## Minimum optical phonon frequency and formation energy of crystals that contain magnesium

This table holds minimum optical phonon frequency and formation energy for 12 crystals that contain magnesium, all calculated in UPET 0.3.1 at the PET-OMat-S level.

| crystal | min. optical phonon at Γ (cm⁻¹) | formation energy (eV/atom) |
|---|---|---|
| MgMnSb2 (P4/nmm) | -53.5 | -0.0023 |
| MgCu2Ge (Heusler) | 94.6 | -0.0306 |
| Mg2CdCu3As4 (P-42m) | -27.3 | -0.0520 |
| Lu2MgC2 (P-3m1) | 135.0 | -0.0674 |
| NaLiMg2Pd2H6 (P-3m1) | -554.2 | -0.2069 |
| MgCuSb (half-Heusler) | 156.2 | -0.2640 |
| SrYbMg4Sb4 (P2/m) | 35.0 | -0.6134 |
| Mg2Hg2TeSe3 (R3m) | 18.4 | -0.6316 |
| MgHf11Si8 (P4/m) | 79.7 | -0.7444 |
| MgHgS2 (P3m1) | 52.8 | -0.7636 |
| Mg2Pb3Se2S3 (R3m) | 34.6 | -0.8209 |
| Mg2Zn2TeSe3 (Fmm2) | 64.1 | -0.8819 |

Minimum optical phonon frequency and formation energy show no clear relation in this table. Mean formation energy: -0.7781 eV/atom for the 3 crystals that contain selenium, -0.3050 eV/atom for the rest.

Read a negative number in the phonon table as an imaginary frequency. A mode of this kind shows that the structure is not stable in this arrangement.